# Results for crystals that contain cadmium: elastic constant C13 and elastic constant C12

Calculations with LDA in CP2K were carried out for 18 crystals that contain cadmium, and the resulting elastic constant C13 and elastic constant C12 are collected below.

```
crystal      structure  C13 (GPa)  C12 (GPa)
CaCdHg6S8        P-42m       56.6      56.80
CdSiAs2          I-42d       56.5      53.86
CdSnP2           I-42d       53.9      53.31
Zn2CdS3           P3m1       51.3      54.34
CdGeAs2          I-42d       51.2      50.79
Zn3Cd2Se2S3        R3m       47.4      52.79
CdSnAs2          I-42d       47.1      47.43
Cd2HgS3           P3m1       46.9      53.14
Cd2TeS           P-4m2       46.5      32.72
ZnCdSeS            R3m       45.9      49.90
CdPb2Te2S        P-3m1       44.5      40.45
MgCdSeS            R3m       38.6      45.93
ZnCdTeSe          P3m1       35.5      43.58
ZnCdTe2            R3m       32.3      34.78
Zn2CdHgTe4        P3m1       31.5      37.78
CdSiS2           P-6m2       30.9      74.23
CdTe               R3m       30.7      36.88
AlGaCdTe4          I-4       29.2      22.19
```

The elastic constant C12 and the elastic constant C13 tend to rise together, with a higher elastic constant C12 usually accompanied by a higher elastic constant C13. One departure from this is found for CdSiS2 compared with CdSnAs2. The elastic constant C12 is higher for CdSiS2 (74.23 GPa against 47.43 GPa), but the elastic constant C13 is lower (30.9 GPa against 47.1 GPa).

Each step down the group lowers the elastic constant C12, as the series CdSiAs2 53.86 GPa, CdGeAs2 50.79 GPa, CdSnAs2 47.43 GPa shows. The 7 crystals that contain tellurium have a mean elastic constant C12 of 35.48 GPa, the others one of 53.87 GPa. For CdSiS2, an elastic constant C12 of 74.23 GPa is obtained, the highest in the table. The lowest, 22.19 GPa, is obtained for AlGaCdTe4.